The table lists the density of states near the Fermi level, minimum optical phonon frequency, Poisson's ratio and density of 17 crystals of space group P6/mmm, all calculated with PBE in VASP.

| crystal | DOS within 0.2 eV of the Fermi level (states/eV per atom) | min. optical phonon at Γ (cm⁻¹) | Poisson's ratio | density (g/cm³) |
|---|---|---|---|---|
| TiB2 | 0.136 | 510.56 | 0.12 | 4.49 |
| ZrB2 | 0.105 | 448.44 | 0.13 | 6.07 |
| HfB2 | 0.100 | 438.65 | 0.14 | 11.14 |
| ZnBe5 | 0.187 | -173.73 | 0.16 | 3.26 |
| VB2 | 0.414 | 469.14 | 0.17 | 5.12 |
| MgB2 | 0.235 | 335.19 | 0.18 | 2.65 |
| NbB2 | 0.348 | 412.79 | 0.21 | 6.76 |
| RbC8 | 0.240 | 50.48 | 0.22 | 2.41 |
| MnB2 | 0.322 | 380.99 | 0.23 | 5.62 |
| TaB2 | 0.338 | 397.42 | 0.23 | 12.14 |
| Ti | 0.987 | 135.27 | 0.27 | 4.66 |
| ScH2Cl | 0.081 | 70.21 | 0.28 | 2.51 |
| Zr | 0.980 | 70.92 | 0.30 | 6.55 |
| SrAu2 | 0.323 | 48.09 | 0.35 | 10.18 |
| TlBi2 | 0.492 | 34.43 | 0.35 | 10.52 |
| HgBi2 | 0.503 | 11.23 | 0.36 | 11.09 |
| Ag2Hg | 0.323 | -46.25 | 0.44 | 11.71 |

Crystals with a higher minimum optical phonon frequency tend to have a lower Poisson's ratio. Ti and ZnBe5 run against this trend: Ti has the higher minimum optical phonon frequency (135.27 cm⁻¹ against -173.73 cm⁻¹), yet its Poisson's ratio is higher, 0.27 against 0.16.

A mean minimum optical phonon frequency of 424.15 cm⁻¹ characterizes the 8 crystals that contain boron, while the remaining crystals average 22.29 cm⁻¹. Of all entries, TiB2 shows the highest minimum optical phonon frequency (510.56 cm⁻¹), while ZnBe5 shows the lowest (-173.73 cm⁻¹). Volumes from PBE are usually slightly larger than measured ones, which makes the densities slightly too low. Whenever the table gives a negative phonon frequency, it represents an imaginary one, and the corresponding structure is not stable in this form.